Density and volume per atom, crystals of space group Imm2 that contain carbon

Density and volume per atom of 7 crystals of space group Imm2 that contain carbon, from MACE-MPA-0 calculations in MACE. The mean atomic mass is not a calculated result. It follows from the formula.

```
crystal	density (g/cm³)	volume per atom (Å³)	mean atomic mass (u)
TiMo3CN	8.127	12.3	60.3
Si2Ge2SnC	4.712	19.5	55.4
NbSi4C5	3.922	11.2	26.5
TaSi4Ge4C	5.090	19.4	59.6
VSi4C5	3.428	10.8	22.3
Si6GeSn2C7	4.440	13.2	35.2
TaSi4C5	5.191	11.3	35.3
```

The highest density belongs to TiMo3CN at 8.127 g/cm³, the lowest density to VSi4C5 at 3.428 g/cm³. Mean atomic mass and density tend to rise together in this table.

An exception is Si2Ge2SnC: its mean atomic mass is higher than that of TaSi4C5 (55.4 u against 35.3 u), yet its density is lower (4.712 g/cm³ against 5.191 g/cm³). Si2Ge2SnC has heavier atoms than TaSi4C5 yet is less dense. The reason is the volume per atom, 19.5 Å³ against 11.3 Å³. Despite close mean atomic mass values of 60.3 u and 59.6 u, TiMo3CN and TaSi4Ge4C differ clearly in density: 8.127 g/cm³ and 5.090 g/cm³.